## Computed densities of states near the Fermi level for crystals that contain zirconium

For 8 crystals that contain zirconium, the densities of states near the Fermi level given below were calculated with MS2 in VASP. The crystal structures had been relaxed beforehand with PBEsol. The mean atomic mass is independent of the calculations, being determined by the formula.

```
crystal             DOS within 0.2 eV of the Fermi level (states/eV per atom)  mean atomic mass (u)
ZrTiSi2 (Pmn2_1)                                                         0.26                 48.82
Zr2NbRu3Si3 (Amm2)                                                       0.58                 73.65
Zr2TiTaSi4 (Pmm2)                                                        0.53                 65.45
Zr4TaC5 (I4/mmm)                                                         0.19                 60.59
ZrHfCN (P2/m)                                                            0.24                 73.93
Zr2HfTi2N5 (R-3m)                                                        0.35                 52.67
Zr4HfCN4 (Imm2)                                                          0.30                 61.14
CaZrTi2O6 (Fm-3m)                                                        0.55                 32.30
```

No consistent trend links the density of states near the Fermi level to the mean atomic mass here. With a mean atomic mass of 73.65 u, Zr2NbRu3Si3 nearly matches ZrHfCN at 73.93 u, yet the density of states near the Fermi level differs markedly, 0.58 states/eV per atom against 0.24 states/eV per atom. At the top of the density of states near the Fermi level scale stands Zr2NbRu3Si3 with 0.58 states/eV per atom, at the bottom Zr4TaC5 with 0.19 states/eV per atom.